Distance to the site's neighbours and maximum gap near the Fermi level of point defects in crystals that contain selenium

For 10 point defects in crystals that contain selenium we calculated distance to the site's neighbours and maximum gap near the Fermi level with r2SCAN, using VASP 6.6.1, and collected the results in the table.

| crystal | crystal structure | defect | mean distance to neighbours (Å) | max. gap near the Fermi level (eV) |
|---|---|---|---|---|
| Tl3AsSe3 | R3m | I-doped, cell of 28 atoms | 3.4021 | 0.61 |
| HfSeS | – | 25% I, sheet | 2.9920 | 1.07 |
| MgCd4Te4Se | Cm | 8.33% Sb | 2.7690 | 1.16 |
| MoSeS | – | 8.33% Bi, sheet | 2.7537 | 0.33 |
| ZnAlAsSe | R3m | Br-doped, cell of 28 atoms | 2.7400 | 1.95 |
| AlCdAsSe | R3m | Sn-doped, cell of 28 atoms | 2.7229 | 1.23 |
| MgZnSe2 | P3m1 | 5.56% Sb | 2.7056 | 1.17 |
| RbLiSe | P4/nmm | Pt-doped, cell of 24 atoms | 2.6765 | 0.79 |
| Cd6SeS5 | Cm | 20% As | 2.6427 | 0.46 |
| Al2GaInSe6 | Cm | 16.7% Ge | 2.5121 | 0.89 |

Knowing the distance to the site's neighbours of a crystal in this table tells little about its maximum gap near the Fermi level. No crystal here exceeds the distance to the site's neighbours of I-doped Tl3AsSe3, which is 3.4021 Å, and none falls below that of Al2GaInSe6 with 16.7% Ge, which is 2.5121 Å.

Of the crystals in the table, 3 contain arsenic. Their mean distance to the site's neighbours is 2.9550 Å, and that of the others is 2.7217 Å. Compare Br-doped ZnAlAsSe and Sn-doped AlCdAsSe. Their distances to the site's neighbours are nearly equal (2.7400 Å against 2.7229 Å), yet the maximum gap near the Fermi level of Br-doped ZnAlAsSe is 1.95 eV and that of Sn-doped AlCdAsSe is 1.23 eV.